The following table holds calculated mean nearest-neighbour distance and lattice parameter c for 15 crystals of space group Cc that contain sulfur. The calculations used r2SCAN and were run in VASP. Only the mean atomic mass comes from the formula. It is not an outcome of the calculations.

```
crystal      mean nearest-neighbour distance (Å)  c (Å)  mean atomic mass (u)
Cu2SiS3                                    2.174   6.29                 41.89
SiGeSnS6                                   2.195   5.93                 45.75
Ga2S3                                      2.247   7.06                 47.13
Cu2GeS3                                    2.246   6.44                 49.32
AlCuSeS                                    2.305   6.58                 50.39
GaInS3                                     2.289   7.27                 56.14
Cu2SnS3                                    2.313   6.66                 57.00
In2S3                                      2.461   7.41                 65.16
InCuSeS                                    2.380   6.96                 72.35
Ga2TeSeS                                   2.388   7.21                 75.62
SnSeS                                      2.457   6.55                 76.58
Ba2SO                                      2.657   7.95                 80.68
InCuTeS                                    2.429   7.20                 84.51
Cu2HgPbSeS3                                2.375   7.99                 88.75
GaCuHg2Se3S                                2.417   8.22                100.43
```

The largest lattice parameter c in the table belongs to GaCuHg2Se3S, the smallest lattice parameter c to SiGeSnS6. A higher mean atomic mass is, for the most part, accompanied by a larger lattice parameter c. The tendency does not hold for SnSeS and GaInS3. Although SnSeS has a higher mean atomic mass (76.58 u, compared with 56.14 u), its lattice parameter c is smaller: 6.55 Å against 7.27 Å.